**Computed formation energy, density and volume per atom for crystals that contain mercury**

For 9 crystals that contain mercury, we calculated the formation energy, density and volume per atom with vdW-DF-cx, using SIESTA, and the results are collected in the table below. The column for mean atomic mass is derived from each formula and does not depend on the calculations.

```
crystal            structure  formation energy (eV/atom)  density (g/cm³)  mean atomic mass (u)  volume per atom (Å³)
KHgCl3      cubic perovskite                      -1.588              4.1                 69.21                28.166
ZnHgSe2                 P3m1                      -0.397              6.6                105.98                26.751
HgZnTe2                 R-3m                      -0.140              8.4                130.29                25.638
CaLi4HgSn2              R-3m                      -0.478              5.2                 63.23                20.295
BaHgAsF               P4/nmm                      -1.969              8.0                107.96                22.421
K4HgP2                  R-3m                      -0.488              2.9                 59.85                34.103
CdHgSeS                 P3m1                      -0.485              6.6                106.01                26.721
Li3Hg                  Fm-3m                      -0.325              5.5                 55.35                16.731
HgZnTe2                 P3m1                      -0.177              6.6                130.29                32.791
```

Among these crystals, HgZnTe2 (R-3m) has the highest density at 8.4 g/cm³, while K4HgP2 has the lowest at 2.9 g/cm³. In general, the mean atomic mass is higher where the density is higher, although the trend is not strict. An exception is Li3Hg: its density is higher than that of KHgCl3 (5.5 g/cm³ against 4.1 g/cm³), yet its mean atomic mass is lower (55.35 u against 69.21 u). The lower density of KHgCl3 compared with Li3Hg, despite its heavier atoms, follows from its volume per atom of 28.166 Å³, which exceeds the 16.731 Å³ of Li3Hg.